Here we collect 19 crystals of three elements and their bulk modulus, Young's modulus and Poisson's ratio. Every value was calculated with MACE-MPA-0, using MACE.

| crystal | structure | bulk modulus (GPa) | Young's modulus (GPa) | Poisson's ratio |
|---|---|---|---|---|
| Ta5Nb5Si6 | I-4 | 258.68 | 342.2 | 0.280 |
| Zr4HfO10 | R-3m | 233.89 | 229.4 | 0.337 |
| NbSiN2 | P3m1 | 231.33 | 265.9 | 0.308 |
| Co2NiPt | C2/m | 216.00 | 264.0 | 0.296 |
| Lu2Sn2O7 | Fd-3m | 206.16 | 273.4 | 0.279 |
| ZrNbMo2 | Heusler | 205.93 | 72.0 | 0.442 |
| Ta3Co2Cu | P4/mmm | 181.34 | 143.3 | 0.368 |
| Mn2Fe3Co3 | Pmma | 147.97 | 187.5 | 0.289 |
| Lu2Si3O9 | P6_3/mcm | 136.79 | 133.6 | 0.337 |
| Sc3AlO6 | Cm | 135.68 | 144.7 | 0.322 |
| Ti4CuPd | P4/mmm | 88.56 | 54.7 | 0.397 |
| Si3Se2O4 | C2 | 69.14 | 78.1 | 0.312 |
| CuAg3O2 | R-3m | 64.39 | 5.5 | 0.486 |
| Mg5ZnSe6 | Cmmm | 63.12 | 100.8 | 0.234 |
| ZnCoTe2 | P4/mmm | 59.90 | 73.5 | 0.295 |
| In2SbP | P-4m2 | 49.17 | 50.6 | 0.328 |
| Hf3SnSe8 | P2 | 44.35 | 51.1 | 0.308 |
| Mg6Te5Se | P31m | 36.01 | 34.9 | 0.338 |
| SrCa2Te3 | C2/m | 33.55 | 55.2 | 0.226 |

On the whole, the bulk modulus and the Young's modulus go up together: a higher bulk modulus tends to come with a higher Young's modulus. CuAg3O2 and SrCa2Te3 go the other way. Although the bulk modulus of CuAg3O2 (64.39 GPa) is higher than that of SrCa2Te3 (33.55 GPa), the Young's modulus of CuAg3O2 (5.5 GPa) is lower than that of SrCa2Te3 (55.2 GPa).

The highest Young's modulus in the table belongs to Ta5Nb5Si6 (342.2 GPa), the lowest Young's modulus to CuAg3O2 (5.5 GPa). Compare Lu2Sn2O7 and ZrNbMo2. Their bulk moduli are close, 206.16 GPa and 205.93 GPa, while their Young's moduli are clearly apart, 273.4 GPa and 72.0 GPa.